The table below lists the density of states near the Fermi level and net spin moment per atom of 8 films with (001) faces, all calculated with PBEsol in the unnamed code.

```
crystal,crystal structure,film,DOS within 0.2 eV of the Fermi level (states/eV per atom),net moment per atom (μB)
Co6Ru(001),C2/m,5.5 Å,1.632,1.398
CoRh2Ru(001),–,"8 Å, Ru at the surface",1.534,0.408
Co3Ni2Pt(001),I4_1/amd,21.0 Å,1.203,1.175
Co(001),–,"14 Å, Co at the surface",1.143,1.646
MnFeCo4(001),–,"8 Å, Mn at the surface",1.118,2.036
Al3Fe4(001),–,"10 Å, Al at the surface",0.741,1.106
Fe2MoB4(001),–,"12 Å, Fe at the surface",0.507,0.315
Mn2ZnS3(001),Immm,21.4 Å,0.480,1.445
```

There is no clear trend linking the density of states near the Fermi level to the net spin moment per atom in this set. Taking only the 5 crystals that contain cobalt, the mean density of states near the Fermi level is 1.326 states/eV per atom. For the others it is 0.576 states/eV per atom.